### Computed distance to the site's neighbours, substitution energy and change in volume per atom for a set of point defects in crystals that contain carbon

This table contains 15 point defects in crystals that contain carbon. For each, the distance to the site's neighbours, substitution energy and change in volume per atom were calculated with PET-OMat-S in UPET.

```
crystal     crystal structure                                                                defect  mean distance to neighbours (Å)  substitution energy (eV)  change in volume (%)
In2CS                     R3m                                            Ga-doped, cell of 52 atoms                            1.969                      −0.5                −0.850
TiSi4C5                   R3m                                             P-doped, cell of 40 atoms                            1.854                       0.5                −0.565
Si3Sn2C5                 P3m1                                             N-doped, cell of 30 atoms                            2.007                      −0.6                −0.451
ZrSiC2                   P3m1                                             N-doped, cell of 48 atoms                            2.017                      −1.5                −0.411
Si3Ge2SnC2               P3m1                                            In-doped, cell of 32 atoms                            2.263                       0.0                −0.303
Si7Ge2C                    Cm                                            Al-doped, cell of 40 atoms                            2.411                       0.7                 0.307
NbC                 rock salt                                            Sc-doped, cell of 32 atoms                            2.276                      −0.9                 0.357
MoSi2C3                  P3m1                                            Al-doped, cell of 48 atoms                            2.004                       0.6                 0.632
Ti4AlGeC2               P-6m2  Hg-doped, −1.2% biaxial strain in the (0001) plane, cell of 32 atoms                            2.990                       0.7                 0.720
Si5GeSnC5                P3m1                                            Ga-doped, cell of 36 atoms                            2.091                       0.5                 1.261
TiTa2NbC4                 R3m                                            Ag-doped, cell of 32 atoms                            2.323                       6.7                 1.634
Si5C3                   P-43m                                            In-doped, cell of 32 atoms                            2.362                       4.0                 1.826
Si6GeC5                  Pmm2                                            In-doped, cell of 48 atoms                            2.184                       2.4                 2.124
SiC                    P6_3mc                                            Sb-doped, cell of 32 atoms                            2.073                       3.6                 2.705
TiMoC2                   R-3m                                            Cl-doped, cell of 28 atoms                            2.475                       0.9                 4.078
```

Ag-doped TiTa2NbC4 shows the highest substitution energy in the table, 6.7 eV. The lowest substitution energy, −1.5 eV, belongs to N-doped ZrSiC2. In most cases, a higher substitution energy goes with a larger change in volume per atom. Compared with Sc-doped NbC, P-doped TiSi4C5 has a higher substitution energy (0.5 eV against −0.9 eV) but a change in volume per atom that is smaller (−0.565 % against 0.357 %). This pair runs against the tendency.